# Table of maximum shift of a host atom and outward shift of the neighbours for point defects in crystals that contain tellurium

For 9 point defects in crystals that contain tellurium, the maximum shift of a host atom and outward shift of the neighbours were calculated with PBEsol in VASP 6.6.1 and are given in the table.

\begin{tabular}{lrrrr}
\hline
crystal & crystal structure & defect & max. shift of a host atom (Å) & mean outward shift of neighbours (Å) \\
\hline
Y2Pt2SiTe & R3m & Y vacancy (10-fold site), cell of 23 atoms & 1.0 & -0.3 \\
In2Hg5Te8 & I-4m2 & Hg vacancy (site 2 of 2), cell of 29 atoms & 1.2 & -0.5 \\
MgZn5Te6 & Cm & Zn vacancy (site 2 of 5), cell of 23 atoms & 0.2 & -0.2 \\
HgZnTe2 & R3m & Te vacancy (next to 3 Hg and 1 Zn), +2.4\% biaxial strain in the (0001) plane, cell of 27 atoms & 0.9 & -0.5 \\
Cd4TeSeS2 & Pm & Cd-on-Te antisite, cell of 32 atoms & 0.8 & 0.0 \\
PdPtTe4 & P2\_1/c & Pd-on-Pt antisite, cell of 24 atoms & 0.0 & 0.0 \\
MgMn3Te4 & P-4m2 & Mg vacancy, cell of 31 atoms & 0.2 & -0.2 \\
GeSnTeSe & R3m & Sn vacancy, cell of 27 atoms & 0.2 & 0.1 \\
Bi2Te2Se & – & Bi-on-Te antisite, sheet, cell of 35 atoms & 0.1 & -0.1 \\
\hline
\end{tabular}

A mean outward shift of the neighbours of 0.0 Å is found for the 3 crystals that contain selenium, compared with -0.3 Å for the rest. Crystals with a larger outward shift of the neighbours tend to have a smaller maximum shift of a host atom. This does not hold for the Cd-on-Te antisite in Cd4TeSeS2 and the Zn vacancy in MgZn5Te6. The outward shift of the neighbours of the Cd-on-Te antisite in Cd4TeSeS2 is larger, 0.0 Å against -0.2 Å, while its maximum shift of a host atom is larger, 0.8 Å against 0.2 Å.